## A table of volume per atom and Fermi velocity for crystals of space group Cmcm

For 9 crystals of space group Cmcm, we calculate the volume per atom and Fermi velocity with PBEsol, running the calculations in GPAW, and collect the results in the table below.

| crystal | volume per atom (Å³) | mean Fermi velocity (×10⁵ m/s) |
|---|---|---|
| ScCu | 17.1 | 2.603 |
| VGa | 13.9 | 2.867 |
| Pd | 15.3 | 3.179 |
| BaPb | 40.0 | 3.798 |
| ScSi | 17.6 | 4.313 |
| HfPt | 18.3 | 4.377 |
| ScGe | 18.6 | 4.429 |
| MoB | 10.2 | 5.798 |
| Ga | 18.2 | 13.055 |

No crystal here has a volume per atom above that of BaPb, 40.0 Å³, and none falls below that of MoB, 10.2 Å³. Knowing the volume per atom of a crystal here tells us little about its Fermi velocity. With a volume per atom of 18.3 Å³ against 18.2 Å³, HfPt and Ga look alike, yet their Fermi velocities differ clearly: 4.377 ×10⁵ m/s for HfPt, 13.055 ×10⁵ m/s for Ga.